## Comparing crystals of space group P312 by formation energy, lattice parameter a and density

In this example, VASP 6.6.1 and PBEsol were used to calculate the formation energy, lattice parameter a and density for 13 crystals of space group P312, and the results are collected in the table below. Only the mean atomic mass is not calculated here. It is simply derived from the formula of each crystal.

| crystal | formation energy (eV/atom) | a (Å) | mean atomic mass (u) | density (g/cm³) |
|---|---|---|---|---|
| Hf3O | -1.454 | 5.523 | 137.87 | 13.7 |
| Hf6CO | -0.989 | 5.535 | 137.37 | 13.3 |
| ZnSnPbCl6 | -1.034 | 6.790 | 67.11 | 4.3 |
| InAg5SbO6 | -0.783 | 5.680 | 67.07 | 8.0 |
| Nb6CN2 | -0.950 | 5.302 | 66.38 | 8.3 |
| SrBiSbO6 | -1.735 | 5.445 | 57.15 | 6.2 |
| SrPtTeO6 | -1.540 | 5.240 | 56.25 | 6.6 |
| Co3Ni3N2 | -0.057 | 4.491 | 47.61 | 8.5 |
| Al10WMo | -0.201 | 4.878 | 45.80 | 5.0 |
| TaNbAl10 | -0.186 | 4.970 | 45.31 | 4.7 |
| TaAl10Fe | -0.149 | 4.866 | 42.22 | 4.7 |
| TaMnAl10 | -0.157 | 4.875 | 42.14 | 4.6 |
| TiSnO4 | -2.178 | 5.870 | 38.43 | 2.6 |

Looking down the column, Co3Ni3N2 has the highest formation energy in the table (-0.057 eV/atom), while TiSnO4 has the lowest (-2.178 eV/atom). As a general pattern, the formation energy tends to be lower where the lattice parameter a is larger. Some crystals may not follow it. Not every pair follows it. Compare InAg5SbO6 and SrPtTeO6: the lattice parameter a of InAg5SbO6 is 5.680 Å, that of SrPtTeO6 is 5.240 Å, but for the formation energy we find -0.783 eV/atom for InAg5SbO6 and -1.540 eV/atom for SrPtTeO6, so the formation energy of InAg5SbO6 is higher. The 6 crystals that contain oxygen have a mean formation energy of -1.446 eV/atom. For the others, the mean is -0.391 eV/atom.